## Volume per atom, bulk modulus and shear modulus across crystals that contain tantalum

For 18 crystals that contain tantalum, the volume per atom, bulk modulus and shear modulus given here were computed with SevenNet-0, using SevenNet.

```
crystal      structure  volume per atom (Å³)  bulk modulus (GPa)  shear modulus (GPa)
Na4TaO4           I4/m                 15.76                  41                17.29
TaNb3Se8          P2/m                 23.51                  46                35.50
TaSi3Ge4         P-43m                 22.93                  90                13.39
Y2TaP3O           Immm                 20.26                 107                36.08
TaSi5Ge3C3          Cm                 15.18                 110                35.21
TaNbP2           P-3m1                 16.12                 167                45.69
LuScTa2O8         Imm2                 12.57                 184                78.05
TaAl            P4/mmm                 16.68                 184                35.09
Ti2TaNbCo12     I4/mmm                 11.85                 195                58.63
Hf4Ta3NbRe4       P2/m                 18.73                 195                23.77
TaNbMo4          F-43m                 17.36                 203                26.88
HfTaNb2O8         Pmmm                 12.38                 206                55.86
Ta2Co           I4/mcm                 15.61                 233                38.52
Ta2WCN2           P3m1                 10.97                 252               110.04
TaCrC2            R-3m                 10.03                 254                93.23
Hf2TaNbB8         Pmmm                  9.61                 260                68.20
HfTa2V4N7         C2/m                 10.02                 273                68.25
Ta3Nb2N5         P-6m2                 11.01                 333               152.39
```

On the whole, the shear modulus runs against the volume per atom. Where the volume per atom is larger, the shear modulus is usually lower. Among the crystals that break the pattern are TaNb3Se8 and Na4TaO4, where a larger volume per atom for TaNb3Se8 (23.51 Å³ against 15.76 Å³) goes with a higher shear modulus (35.50 GPa against 17.29 GPa). The same pattern is broken again by Ta3Nb2N5 and Hf2TaNbB8. Here Ta3Nb2N5 shows the larger volume per atom (11.01 Å³, while Hf2TaNbB8 has 9.61 Å³), and still the shear modulus of Ta3Nb2N5, 152.39 GPa, is higher than the 68.20 GPa of Hf2TaNbB8.